Below are Fermi velocity, mean nearest-neighbour distance and density of 7 crystals of two elements. They come from PBE calculations run in Quantum ESPRESSO 7.5. The formula of each crystal fixes its mean atomic mass. The calculations play no part in it.

```
crystal  structure  mean Fermi velocity (×10⁵ m/s)  mean atomic mass (u)  mean nearest-neighbour distance (Å)  density (g/cm³)
PtRu3        P-6m2                           4.875                124.57                                 2.64             14.5
HfCo     CsCl type                           3.577                118.71                                 2.74             12.5
TaC      rock salt                           9.500                 96.48                                 2.24             14.3
PdGe     NiAs type                           8.302                 89.53                                 2.59              8.6
TiCd        P4/nmm                           3.574                 80.14                                 2.87              7.0
Sr2N          R-3m                           4.603                 63.08                                 2.61              3.5
GaS      rock salt                           8.252                 50.89                                 2.64              4.6
```

For the Fermi velocity, TiCd marks the low end of the table and TaC the high end. On the whole, the mean nearest-neighbour distance drops as the Fermi velocity rises. One exception involves GaS and Sr2N. Of the two, GaS has the higher Fermi velocity, 8.252 ×10⁵ m/s to 4.603 ×10⁵ m/s. Its mean nearest-neighbour distance, at 2.64 Å, is larger than the 2.61 Å of Sr2N.